**Crystals that contain selenium and their calculated minimum direct gaps**

Calculations with AM05 in Elk give the minimum direct gaps for the 9 crystals that contain selenium in the table below. The crystal structures used here had been relaxed beforehand with PBEsol. Note the difference in origin: the mean atomic mass follows from the formula, while the other values were calculated.

| crystal | structure | minimum direct gap (eV) | mean atomic mass (u) |
|---|---|---|---|
| Sc2SeO2 | I4/mmm | 2.001 | 40.2 |
| CaSe | rock salt | 2.880 | 59.5 |
| ZnSe | P6_3mc | 1.346 | 72.2 |
| ZnSe | wurtzite | 1.366 | 72.2 |
| Sr3CaSe4 | Pm-3m | 2.072 | 77.4 |
| ZnCd2Se3 | I-4m2 | 0.718 | 87.9 |
| ScSnSe2I | I-4m2 | 0.563 | 89.7 |
| Cd2TeSe | P-4m2 | 0.492 | 107.8 |
| Cd2PbSe3 | I-4m2 | 0.988 | 111.5 |

The minimum direct gap is largest for CaSe, at 2.880 eV, and smallest for Cd2TeSe, at 0.492 eV. Crystals with a higher mean atomic mass mostly have a smaller minimum direct gap.

Cd2PbSe3 and ScSnSe2I go against this. Although Cd2PbSe3 has the higher mean atomic mass of the two (111.5 u and 89.7 u), its minimum direct gap of 0.988 eV is larger than the 0.563 eV of ScSnSe2I. The 3 crystals that contain cadmium have a mean minimum direct gap of 0.733 eV, the others one of 1.705 eV.